This table holds calculated Debye temperature, formation energy and mean nearest-neighbour distance for 14 crystals of space group P-3m1. The method is r2SCAN, and the program is VASP 6.6.1.

| crystal | elastic Debye temperature (K) | formation energy (eV/atom) | mean nearest-neighbour distance (Å) |
|---|---|---|---|
| SiGe | 474.66 | 0.0192 | 2.396 |
| AlIn2N3 | 597.74 | -0.3305 | 2.204 |
| GaInCu2O4 | 391.85 | -1.3897 | 1.908 |
| Mg3As2 | 330.92 | -0.7665 | 2.661 |
| SrSi2Ge2 | 324.34 | -0.1279 | 2.604 |
| CaCd2Sb2 | 209.94 | -0.5869 | 2.961 |
| CaMg2Sb2 | 297.02 | -0.8796 | 2.934 |
| KTlBr2 | 123.00 | -1.5503 | 3.315 |
| Ta2NbGe3 | 338.60 | 0.0032 | 2.614 |
| CaMg2N2 | 741.28 | -1.0259 | 2.212 |
| SrCaO2 | 528.37 | -3.1026 | 2.489 |
| Y2O3 | 431.26 | -3.8834 | 2.271 |
| SrMg2Bi2 | 219.88 | -0.7604 | 3.047 |
| CaCd2P2 | 325.59 | -0.7065 | 2.696 |

Crystals with a larger mean nearest-neighbour distance mostly have a lower Debye temperature. GaInCu2O4 and SrCaO2 are one counterexample. The mean nearest-neighbour distance of SrCaO2 (2.489 Å) is larger than that of GaInCu2O4 (1.908 Å), but the Debye temperature of SrCaO2 (528.37 K) is higher than that of GaInCu2O4 (391.85 K). The Debye temperature ranges from 123.00 K for KTlBr2 up to 741.28 K for CaMg2N2.